Using the unnamed code with r2SCAN+rVV10, we calculated the distance to the site's neighbours and change in volume per atom of 7 point defects in crystals that contain sulfur. The results are tabulated here.

| crystal | crystal structure | defect | mean distance to neighbours (Å) | change in volume (%) |
|---|---|---|---|---|
| Pt3Se2S4 | P-3m1 | 16.7% Bi | 2.80 | 3.31 |
| TaMoS4 | P-6m2 | 25% Sb | 2.59 | 2.66 |
| GeSeS | P-3m1 | Hf-doped, cell of 24 atoms | 2.54 | 1.92 |
| ZrPtTeS3 | P3m1 | 8.33% As | 2.50 | -0.16 |
| Ge2SeS | Pm | 25% As | 2.49 | -2.23 |
| HfS2 | CdI2 type | Fe-doped, cell of 27 atoms | 2.44 | -1.97 |
| SnS2 | CdI2 type | Cr-doped, cell of 27 atoms | 2.44 | -3.64 |

We find the smallest change in volume per atom for Cr-doped SnS2, -3.64 %, and the largest for Pt3Se2S4 with 16.7% Bi, 3.31 %. In general, distance to the site's neighbours and change in volume per atom rise together in this set. This does not hold for Ge2SeS with 25% As and Fe-doped HfS2: Ge2SeS with 25% As has the larger distance to the site's neighbours (2.49 Å against 2.44 Å), but its change in volume per atom is smaller (-2.23 % against -1.97 %).